Listed here are 9 crystals that contain boron together with their volume per atom and density. The values were computed with PET-OMAD-S in UPET.

<table>
<tr><th>crystal</th><th>structure</th><th>volume per atom (Å³)</th><th>density (g/cm³)</th></tr>
<tr><td>VWBC</td><td>Amm2</td><td>9.23</td><td>11.584</td></tr>
<tr><td>In3BN4</td><td>Pm</td><td>12.80</td><td>6.670</td></tr>
<tr><td>Ba2CaB2O6</td><td>C2/m</td><td>13.58</td><td>4.808</td></tr>
<tr><td>Zr2BC2</td><td>I4/mmm</td><td>11.66</td><td>6.188</td></tr>
<tr><td>YSc3B2N6</td><td>Cm</td><td>14.45</td><td>3.154</td></tr>
<tr><td>B2SbAs</td><td>P-4m2</td><td>15.64</td><td>5.793</td></tr>
<tr><td>In2BN3</td><td>P6_3mc</td><td>12.29</td><td>6.360</td></tr>
<tr><td>GaIn2BSb4</td><td>Pm</td><td>28.30</td><td>5.846</td></tr>
<tr><td>AgSiB</td><td>P6_3/mmc</td><td>13.88</td><td>5.852</td></tr>
</table>

The data indicate that a smaller volume per atom is usually found alongside a higher density. Against the tendency, In3BN4 shows a higher density than Zr2BC2 (6.670 g/cm³ against 6.188 g/cm³) together with a larger volume per atom (12.80 Å³ against 11.66 Å³). Density is the mean atomic mass divided by the volume per atom. For In3BN4 the volume per atom is larger than for Zr2BC2, yet its mean atomic mass is 51.4 u against 43.5 u. The heavier atoms are therefore why In3BN4 is the denser crystal.